The band gaps shown here for 8 crystals of space group R-3c come from PBE+D3(BJ) calculations run in CP2K. All geometries were relaxed with PBE first, and the values here were calculated on those. Unlike the other columns, the mean atomic mass is simply worked out from each formula.

| crystal | mean atomic mass (u) | band gap (eV) |
|---|---|---|
| Ag2I3 | 119.3 | 0.0 |
| LaGaSe3 | 89.1 | 0.0 |
| AlInSe3 | 75.7 | 0.0 |
| La2O3 | 65.2 | 3.8 |
| In2O3 | 55.5 | 0.9 |
| AlInS3 | 47.6 | 1.0 |
| AlInO3 | 38.0 | 2.0 |
| Al2O3 | 20.4 | 5.9 |

The series AlInO3 2.0 eV, AlInS3 1.0 eV, AlInSe3 0.0 eV swaps one element for the next one down its group, and each time the band gap goes down. Crystals with a higher mean atomic mass tend to have a smaller band gap.

La2O3 and AlInS3 go against the trend. With 65.2 u against 47.6 u, La2O3 has the higher mean atomic mass, yet its band gap of 3.8 eV is larger than the 1.0 eV of AlInS3. The mean band gap is 3.1 eV across the 4 crystals that contain oxygen, compared with 0.2 eV across the others. Band gaps from PBE+D3(BJ) tend to be smaller than those found by measurement.